The table lists the maximum gap near the Fermi level, maximum shift of a host atom and outward shift of the neighbours of 12 oxygen vacancies, calculated with r2SCAN in the unnamed code.

| crystal | crystal structure | defect | max. gap near the Fermi level (eV) | max. shift of a host atom (Å) | mean outward shift of neighbours (Å) |
|---|---|---|---|---|---|
| NaInW2O8 | P2 | O vacancy (site 3 of 4), cell of 23 atoms | 1.81 | 0.729 | -0.17 |
| BeTeO4 | I-4 | O vacancy, cell of 29 atoms | 2.45 | 0.511 | 0.14 |
| Sr2ZnMoO6 | I4/m | O vacancy (6-fold site), cell of 29 atoms | 1.88 | 0.304 | 0.06 |
| Mg6NiO8 | Fm-3m | O vacancy (5-fold site), cell of 59 atoms | 0.62 | 0.231 | 0.07 |
| MgZn4O5 | I-4 | O vacancy (next to 4 Zn), cell of 39 atoms | 2.16 | 0.213 | -0.21 |
| Ta3NbN4O4 | Cm | O vacancy (site 4 of 4), cell of 35 atoms | 1.67 | 0.171 | 0.01 |
| GeO2 | P4_2/mnm | O vacancy, cell of 47 atoms | 2.27 | 0.165 | -0.02 |
| NaLiNb2O6 | R3 | O vacancy (4-fold site), cell of 39 atoms | 3.09 | 0.143 | 0.03 |
| Mg2ZnO3 | P-3m1 | O vacancy (next to 3 Mg and 3 Zn), cell of 23 atoms | 2.41 | 0.138 | -0.04 |
| Li6PBrO5 | F-43m | O vacancy (6-fold site), cell of 51 atoms | 3.68 | 0.114 | 0.11 |
| ZrO2 | Pca2_1 | O vacancy (3-fold site), cell of 23 atoms | 2.90 | 0.078 | 0.01 |
| YAlO3 | Pnma | O vacancy (4-fold site), cell of 39 atoms | 2.98 | 0.040 | -0.01 |

Sorting by maximum gap near the Fermi level roughly reverses the order by maximum shift of a host atom: a larger maximum gap near the Fermi level mostly goes with a smaller maximum shift of a host atom. The O vacancy in BeTeO4 and the O vacancy in Ta3NbN4O4 break the pattern. The O vacancy in BeTeO4 has the larger maximum gap near the Fermi level, 2.45 eV to 1.67 eV, but its maximum shift of a host atom is larger, 0.511 Å to 0.171 Å. Close in maximum gap near the Fermi level (2.45 eV against 2.41 eV), the O vacancy in BeTeO4 and the O vacancy in Mg2ZnO3 still differ clearly in maximum shift of a host atom (0.511 Å against 0.138 Å).